**Crystals that contain oxygen and their band gap and maximum atomic spin moment**

This table lists band gap and maximum atomic spin moment for 8 crystals that contain oxygen, all calculated with PBEsol in VASP.

\begin{tabular}{lrr}
\hline
crystal & band gap (eV) & max. spin moment of an atom (μB) \\
\hline
MnSeO3 (Pnma) & 0.92 & 4.46 \\
MnSnO3 (R3c) & 0.00 & 4.32 \\
Mn2CrO4 (C2/c) & 0.28 & 4.10 \\
LaAlFe2O6 (R3) & 0.50 & 3.57 \\
Cr2NiO4 (spinel) & 0.00 & 2.63 \\
LaYFe2O6 (I-42m) & 0.00 & 2.47 \\
BaMoP2O8 (P-3m1) & 0.00 & 1.63 \\
Ni2P2O7 (P2\_1/c) & 0.93 & 1.62 \\
\hline
\end{tabular}

As far as this table goes, band gap and maximum atomic spin moment look unrelated. The band gap of MnSeO3 is 0.92 eV, that of Ni2P2O7 is 0.93 eV, so hardly any difference. Their maximum atomic spin moment, though, is 4.46 μB versus 1.62 μB.

Calculations like these don't tell us whether all of these crystals can actually be made. Some of them exist only on paper.